# Density of states near the Fermi level, volume per atom and density for a set of crystals that contain tungsten

Calculations with LDA in SIESTA 5.4.2 gave the density of states near the Fermi level, volume per atom and density of the 9 crystals that contain tungsten in this table.

| crystal | DOS within 0.2 eV of the Fermi level (states/eV per atom) | volume per atom (Å³) | density (g/cm³) |
|---|---|---|---|
| Ta3W5 (Im-3m) | 0.44 | 15.935 | 19.045 |
| W4N3 (I4/mmm) | 0.68 | 10.818 | 17.047 |
| V3W5 (Im-3m) | 0.50 | 14.341 | 15.517 |
| ScHfW2Mo2 (Imm2) | 0.68 | 17.375 | 12.473 |
| In2W2PC (Amm2) | 0.51 | 16.332 | 10.850 |
| HfWO4 (Cmmm) | 0.69 | 11.555 | 10.211 |
| WMoSi2Ge2 (P4mm) | 0.15 | 13.936 | 9.557 |
| WP2 (C2/m) | 0.26 | 14.300 | 9.514 |
| HfTi2WSi4 (Pm) | 0.54 | 14.597 | 8.111 |

The density ranges from 8.111 g/cm³ for HfTi2WSi4 to 19.045 g/cm³ for Ta3W5. Sorting by density does not sort the crystals by density of states near the Fermi level in any clear way. Averaged over the 3 crystals that contain hafnium, the density is 10.265 g/cm³, against 13.588 g/cm³ for the others.